### Results for crystals that contain gallium: formation energy and mean nearest-neighbour distance

The table lists the formation energy and mean nearest-neighbour distance of 6 crystals that contain gallium, calculated with PET-OMAD-S in UPET. The mean atomic mass column followed directly from each formula and was not calculated.

```
crystal     structure  mean atomic mass (u)  formation energy (eV/atom)  mean nearest-neighbour distance (Å)
GaInAs2            C2                  83.6                       -0.24                               2.5006
GaInP2           C2/m                  61.6                       -0.04                               2.5922
Ga7As3P4          R3m                  59.8                       -0.36                               2.3729
AlGa3As2P2        P-1                  56.0                       -0.23                               2.3587
Ga4AsN3            Cm                  49.5                       -0.26                               2.0188
Sc2GaN3          Immm                  33.6                       -1.41                               2.1649
```

Crystals with a larger mean nearest-neighbour distance mostly had a higher mean atomic mass as well. GaInP2 and GaInAs2 went against this tendency. GaInP2 had the larger mean nearest-neighbour distance (2.5922 Å against 2.5006 Å), yet its mean atomic mass (61.6 u) was lower than that of GaInAs2 (83.6 u). Of all entries, GaInP2 gave the largest mean nearest-neighbour distance (2.5922 Å) and Ga4AsN3 the smallest (2.0188 Å).